For 10 crystals of space group P3m1, the density and volume per atom were calculated with PBEsol in GPAW, and the results are collected in the following table.

\begin{tabular}{lrr}
\hline
crystal & density (g/cm³) & volume per atom (Å³) \\
\hline
BaBeS2 & 3.5 & 25.12 \\
ZnS & 4.2 & 19.20 \\
Al2GaSb2As & 4.5 & 27.05 \\
BaAlGeH & 4.7 & 20.81 \\
Ga2SbAs3 & 5.1 & 26.21 \\
TaSi4C5 & 5.3 & 11.11 \\
Zr3Ti3C4 & 5.6 & 13.74 \\
HfV2SiC4 & 6.2 & 11.84 \\
Ti4WCN4 & 7.5 & 9.83 \\
TiTaSnC & 8.3 & 17.93 \\
\hline
\end{tabular}

The volume per atom and the density are broadly related in the opposite sense, a larger volume per atom usually going with a lower density. The tendency does not hold for Ga2SbAs3 and ZnS. Here Ga2SbAs3 has the larger volume per atom (26.21 Å³, against 19.20 Å³ for ZnS), but its density, 5.1 g/cm³, is higher than the 4.2 g/cm³ found for ZnS. Since density is the mean atomic mass divided by the volume per atom, the larger volume per atom of Ga2SbAs3 is outweighed by its heavier atoms. The mean atomic mass is 81.00 u for Ga2SbAs3 and 48.72 u for ZnS, and this difference accounts for the higher density of Ga2SbAs3. Of all entries, the density of TiTaSnC is the highest, with 8.3 g/cm³. The density of BaBeS2 is the lowest, with 3.5 g/cm³.